In the table that follows, each of 10 sheets that contain germanium is listed with its electron affinity, ionisation energy and minimum direct gap, as calculated in GPAW 26.7.0 with LDA. We start from structures that had already been relaxed with rev-vdW-DF2.

| crystal | form | electron affinity (eV) | ionisation energy (eV) | minimum direct gap (eV) |
|---|---|---|---|---|
| GeSiO3 | 2 layers | 2.54 | 5.7 | 3.7 |
| GeSnO2 | single layer | 4.13 | 5.8 | 2.1 |
| TiGeO3 | single layer | 4.13 | 5.9 | 2.1 |
| GeC | single layer | 3.06 | 5.0 | 2.0 |
| GeSnPCl | single layer | 4.51 | 5.7 | 1.4 |
| GeS | 5 layers | 3.93 | 5.1 | 1.2 |
| Ge2Bi3SbTe8 | single layer | 4.48 | 5.4 | 1.0 |
| Ge2IN | 2 layers | 4.53 | 5.3 | 0.9 |
| Ge2Sb2Se5 | single layer | 4.99 | 5.5 | 0.7 |
| GeSnBi4Te8 | 2 layers | 4.36 | 4.9 | 0.6 |

There is a general tendency for the minimum direct gap to be smaller in crystals whose electron affinity is larger, even if not every pair follows it. One exception is GeSnPCl compared with GeSnBi4Te8. Its electron affinity of 4.51 eV exceeds the 4.36 eV of GeSnBi4Te8, while its minimum direct gap of 1.4 eV is larger than the 0.6 eV of GeSnBi4Te8. The minimum direct gap ranges from 0.6 eV for GeSnBi4Te8 up to 3.7 eV for GeSiO3. For the 3 crystals that contain oxygen, the minimum direct gap averages 2.6 eV, whereas the remaining crystals have a mean of 1.1 eV.